Calculated mean nearest-neighbour distance and density of states near the Fermi level are given here for 10 crystals that contain copper. The method is PBE+D3(BJ), and the program is GPAW.

\begin{tabular}{lrrr}
\hline
crystal & structure & mean nearest-neighbour distance (Å) & DOS within 0.2 eV of the Fermi level (states/eV per atom) \\
\hline
AlCuH4 & Cmmm & 1.7697 & 0.02 \\
CuO & wurtzite & 1.9220 & 1.17 \\
CuCl2 & P4/mmm & 2.2532 & 0.57 \\
ZnCu2P2 & I4/mmm & 2.3848 & 0.31 \\
CuSbSe2 & Immm & 2.4037 & 0.19 \\
CuSe & rock salt & 2.5357 & 0.50 \\
La2CuS4 & I4/mmm & 2.5394 & 0.19 \\
Al3Cu & P-3m1 & 2.6400 & 0.34 \\
LuTlCu2 & Heusler & 2.8215 & 0.30 \\
CuBiTe2 & P-4m2 & 2.9302 & 0.08 \\
\hline
\end{tabular}

At 1.17 states/eV per atom, CuO has the highest density of states near the Fermi level in the table. At the other end stands AlCuH4, with 0.02 states/eV per atom. The density of states near the Fermi level does not follow the mean nearest-neighbour distance in any clear way here.